Listed below are 12 crystals that contain hafnium, each with its mean nearest-neighbour distance, density and shear modulus as calculated with PET-MAD-S 1.6 in UPET 0.3.1.

```
crystal        structure  mean nearest-neighbour distance (Å)  density (g/cm³)  shear modulus (GPa)
ZrHf5AlGaN2           Cm                               2.3588           11.081                   89
HfNbAl6             C2/m                               2.7282            5.492                   98
HfSiGe              Fdd2                               2.6730            9.172                   83
Hf3W4Si5              Cm                               2.5257           11.815                   67
HfTa3Si4              Pm                               2.4886           11.225                  111
HfWN2               Ama2                               2.1941           14.928                  221
HfTiZn2Cu4Se8         C2                               2.4264            5.753                   18
Hf2CN             P4/mmm                               2.2907           13.192                  167
HfTiGe2             Pmma                               2.6815            8.982                   37
HfTa3C4            P-43m                               2.0968           11.091                   84
Hf4WC5              Immm                               2.2625           13.341                  167
HfTiN2                C2                               2.1632            9.900                  138
```

Where the density is higher, the shear modulus is usually higher too. Against this tendency, Hf3W4Si5 has a higher density than HfNbAl6 (11.815 g/cm³ against 5.492 g/cm³) but a lower shear modulus (67 GPa against 98 GPa). The 4 crystals that contain nitrogen have a mean shear modulus of 154 GPa, the others one of 83 GPa.